### Crystals that contain silicon: minimum direct gaps

The data cover 12 crystals that contain silicon. Their minimum direct gaps were computed in VASP at the optB88-vdW level. The crystal structures had been relaxed with PBEsol before these calculations. No calculation was needed for the mean atomic mass. The formula determines it.

| crystal | mean atomic mass (u) | minimum direct gap (eV) |
|---|---|---|
| SiGe7 (P-43m) | 67.1 | 0.149 |
| SiGe5 (P3m1) | 65.2 | 0.202 |
| Si5Ge7 (Cm) | 54.1 | 0.168 |
| HfSiO4 (P-3m1) | 45.1 | 3.674 |
| ZrHfSiO6 (P2) | 43.8 | 4.707 |
| FeSi (P2_13) | 42.0 | 0.181 |
| Si5Ge (C2/m) | 35.5 | 0.760 |
| ZrSiO4 (P-3m1) | 30.6 | 3.733 |
| Si14GeC (P-42m) | 29.9 | 0.376 |
| TiSiC2 (R3m) | 25.0 | 1.384 |
| SiO2 (P6_222) | 20.0 | 5.711 |
| SiO2 (C2/c) | 20.0 | 5.935 |

As a rule, a higher mean atomic mass comes with a smaller minimum direct gap. The trend is clear but not strict. ZrHfSiO6 and Si14GeC go against this tendency. ZrHfSiO6 has the higher mean atomic mass of the two (43.8 u against 29.9 u). Yet its minimum direct gap is larger (4.707 eV against 0.376 eV). For the 5 crystals that contain oxygen, the minimum direct gap averages 4.752 eV. For all others it averages 0.460 eV. The largest minimum direct gap in the table belongs to SiO2 (C2/c), at 5.935 eV. The smallest belongs to SiGe7, at 0.149 eV.